Table of density, formation energy and mean nearest-neighbour distance for crystals that contain lead

The table lists 12 crystals that contain lead together with their density, formation energy and mean nearest-neighbour distance, calculated with PET-OMat-S in UPET 0.3.1.

```
crystal      structure  density (g/cm³)  formation energy (eV/atom)  mean nearest-neighbour distance (Å)
Cr6GaPb           Pm-3              9.2                       0.347                                2.224
Mn6GePb         P4/mmm              9.6                       0.181                                2.575
Cd6PbS7            R3m              4.8                      -0.598                                2.589
SiGe3Sn6Pb2         C2              5.8                       0.130                                2.717
Mn2HgPb         P4/mmm             10.5                       0.398                                2.930
Y2Pd2Pb         P4/mbm              8.7                      -0.846                                2.939
Sn9Pb               C2              7.3                       0.040                                3.084
Pb3TeSe2        I4/mmm              7.9                      -0.498                                3.098
Ba3Sr3Pb2S2      P-4m2              4.7                      -1.015                                3.166
AgPb         CsCl type             10.7                       0.085                                3.169
GaPb3            Fm-3m              9.7                       0.075                                3.374
K2SnPbI6        P4/mmm              3.9                      -0.993                                3.400
```

The highest formation energy in the table belongs to Mn2HgPb, with 0.398 eV/atom, and the lowest to Ba3Sr3Pb2S2, with -1.015 eV/atom. The density and the formation energy tend to rise together across the table. A counterexample is provided by Y2Pd2Pb and SiGe3Sn6Pb2. The density is 8.7 g/cm³ for Y2Pd2Pb and 5.8 g/cm³ for SiGe3Sn6Pb2, so that of Y2Pd2Pb is higher. The formation energy is -0.846 eV/atom for Y2Pd2Pb and 0.130 eV/atom for SiGe3Sn6Pb2, so that of Y2Pd2Pb is lower.

Whether each of these crystals can be synthesized is not decided by such calculations, and some are known only as computed structures.